## Defect formation energy, density of states near the Fermi level and maximum shift of a host atom across point defects in crystals that contain aluminium

Here we have 8 point defects in crystals that contain aluminium, and the table gives their defect formation energy, density of states near the Fermi level and maximum shift of a host atom as we calculate them with PBEsol in the unnamed code.

```
crystal	crystal structure	defect	defect formation energy (eV)	DOS within 0.4 eV of the Fermi level (states/eV per atom)	max. shift of a host atom (Å)
Y2AlGaNi8	Cmmm	C interstitial, cell of 37 atoms	1.687	0.647	0.490
Ti3Ta3Al2C4	P3m1	C vacancy (site 2 of 4), cell of 47 atoms	2.668	0.403	0.056
SrAlGe	P-6m2	Al-on-Ge antisite, cell of 24 atoms	0.803	0.385	0.021
AlGa	Pm	Ga vacancy (next to 9 Al and 3 Ga), cell of 31 atoms	0.529	0.375	0.163
Al8NiCuMo2	P4/mmm	Ni-on-Mo antisite (next to 8 Al and 2 Cu), cell of 24 atoms	0.701	0.353	0.062
Al10WMo	P312	Al vacancy (site 5 of 5), cell of 35 atoms	2.181	0.282	0.144
Al6Cu5Rh	Pmmm	Rh-on-Cu antisite (next to 8 Al and 6 Cu), cell of 24 atoms	-2.030	0.250	0.035
Hf3Al4C6	R-3m	O interstitial, cell of 53 atoms	-0.680	0.140	0.279
```

Of all these crystals, the O interstitial in Hf3Al4C6 shows the lowest density of states near the Fermi level at 0.140 states/eV per atom, while the C interstitial in Y2AlGaNi8 reaches 0.647 states/eV per atom, the highest density of states near the Fermi level here. The table shows a clear tendency. Crystals whose defect formation energy is higher mostly have a density of states near the Fermi level that is higher too. Not every pair follows it. The Al vacancy in Al10WMo has a defect formation energy of 2.181 eV and the Al-on-Ge antisite in SrAlGe one of 0.803 eV, but the density of states near the Fermi level of the Al vacancy in Al10WMo is 0.282 states/eV per atom, which is lower than the 0.385 states/eV per atom of the Al-on-Ge antisite in SrAlGe.

These are neutral defects, and the energies assume atoms are exchanged with the pure elements.